Results for crystals of space group Pm-3m: Young's modulus, Debye temperature and density

The table lists Young's modulus, Debye temperature and density for 18 crystals of space group Pm-3m, calculated with PBEsol in the unnamed code.

| crystal | Young's modulus (GPa) | elastic Debye temperature (K) | density (g/cm³) |
|---|---|---|---|
| HfTa3C4 | 566.2 | 596.3 | 14.26 |
| Hf3TaC4 | 505.8 | 573.2 | 13.40 |
| HfTa3CN3 | 441.1 | 510.1 | 14.91 |
| HoY3N4 | 304.3 | 572.5 | 7.13 |
| Hf3InN4 | 302.2 | 448.4 | 12.38 |
| Ca3VO4 | 216.5 | 674.9 | 3.94 |
| Sc3InO | 173.4 | 472.0 | 5.20 |
| Sr3VO4 | 164.2 | 476.0 | 5.22 |
| Y3ZnN | 151.7 | 402.8 | 5.49 |
| Lu3MgO | 138.1 | 298.2 | 9.36 |
| Th3ScAs4 | 129.2 | 273.9 | 8.55 |
| Cd4SO3 | 122.4 | 337.7 | 7.51 |
| La3SnO | 101.4 | 263.4 | 7.37 |
| La3GaO | 96.8 | 268.1 | 6.92 |
| GaCu3N | 92.1 | 306.9 | 7.59 |
| La3YO | 83.0 | 248.9 | 6.55 |
| SnPb3S4 | 81.8 | 239.7 | 7.13 |
| CsRb3F4 | 34.1 | 207.3 | 4.14 |

The highest Debye temperature in the table belongs to Ca3VO4, at 674.9 K. At the other end is CsRb3F4, with 207.3 K. There is a tendency for the Debye temperature to be higher in crystals whose Young's modulus is higher. HfTa3CN3 and Ca3VO4 go against this. The Young's modulus is 441.1 GPa for HfTa3CN3 and 216.5 GPa for Ca3VO4, while the Debye temperature is 510.1 K for HfTa3CN3 and 674.9 K for Ca3VO4, so HfTa3CN3 has the lower Debye temperature despite its higher Young's modulus. Of the crystals in the table, 3 contain carbon. Their mean Debye temperature is 559.9 K, and that of the others is 366.0 K.